**Calculated volume per atom, density of states near the Fermi level and density for crystals of space group Amm2 that contain carbon**

The table lists the volume per atom, density of states near the Fermi level and density of 10 crystals of space group Amm2 that contain carbon, calculated with PBEsol in VASP.

```
crystal     volume per atom (Å³)  DOS within 0.2 eV of the Fermi level (states/eV per atom)  density (g/cm³)
Ge3Pb4C                   28.053                                                       0.27            7.833
Ge3Sn4C                   25.057                                                       0.18            5.838
RbAl3C5                   21.143                                                       0.25            1.976
Si3Ge2PbC2                16.985                                                       0.25            5.630
In2W2PC                   16.622                                                       0.53           10.661
RbB3C5                    14.860                                                       0.18            2.209
BaB3C5                    13.805                                                       0.07            3.071
Nb3V2CN4                   9.885                                                       0.41            7.536
LiB2C4                     9.203                                                       0.22            1.975
MnCrC2                     7.637                                                       0.47            7.118
```

Crystals with higher densities of states near the Fermi level mostly have higher densities as well. RbAl3C5 and Ge3Sn4C go against this. RbAl3C5 has the higher density of states near the Fermi level (0.25 states/eV per atom against 0.18 states/eV per atom), yet its density, 1.976 g/cm³, is lower than that of Ge3Sn4C, 5.838 g/cm³. The 3 crystals that contain boron have a mean density of 2.418 g/cm³, the others one of 6.656 g/cm³. The density ranges from 1.975 g/cm³ for LiB2C4 to 10.661 g/cm³ for In2W2PC.